We calculate the change in volume per atom and distance to the site's neighbours of 15 phosphorus-doped crystals with GFN1-xTB, using tblite, and collect the results in the table below.

```
crystal,crystal structure,defect,change in volume (%),mean distance to neighbours (Å)
InAs,I-4m2,"P-doped, −3% biaxial strain in the (001) plane, cell of 32 atoms",-0.389,2.5690
Ge,P6_3/mmc,"P-doped, −2% biaxial strain in the (0001) plane, cell of 36 atoms",-0.268,2.4978
C,diamond,"P-doped, cell of 32 atoms",5.513,1.7392
TiC,P6_3/mmc,"P-doped, cell of 32 atoms",3.724,2.3435
Al2Ga2SbAs3,C2,"P-doped, cell of 32 atoms",-0.488,2.3985
BN,zinc blende,"P-doped, cell of 54 atoms",3.634,1.7861
SiGe,wurtzite,"P-doped, cell of 48 atoms",-0.932,2.4019
TiN,rock salt,"P-doped, cell of 32 atoms",4.310,2.3170
WMoSe4,P-6m2,"P-doped, −1.6% biaxial strain in the (0001) plane, cell of 24 atoms",-1.381,2.5075
AlAs,wurtzite,"P-doped, cell of 36 atoms",-0.189,2.3613
PtS,P4_2/mmc,"P-doped, +1.5% biaxial strain in the (001) plane, cell of 32 atoms",0.306,2.3217
Ti2CN,P4/mmm,"P-doped, cell of 32 atoms",3.826,2.3066
SiC,P6_3mc,"P-doped, −1.6% biaxial strain in the (0001) plane, cell of 32 atoms",2.002,2.1893
Bi2Se,I4_1/amd,"P-doped, cell of 24 atoms",0.213,2.7043
Si,P6_3/mmc,"P-doped, −1.5% biaxial strain in the (0001) plane, cell of 36 atoms",-0.190,2.3633
```

The data show a broad trend in which the distance to the site's neighbours is smaller where the change in volume per atom is larger. The tendency does not hold for P-doped Bi2Se and P-doped Al2Ga2SbAs3. With a change in volume per atom of 0.213 %, P-doped Bi2Se exceeds P-doped Al2Ga2SbAs3 (-0.488 %) in this respect, but its distance to the site's neighbours of 2.7043 Å is larger than that of P-doped Al2Ga2SbAs3, which is 2.3985 Å. The mean change in volume per atom is 3.766 % among the 4 crystals that contain carbon and 0.421 % among the others. The change in volume per atom ranges from -1.381 % for P-doped WMoSe4 to 5.513 % for P-doped C.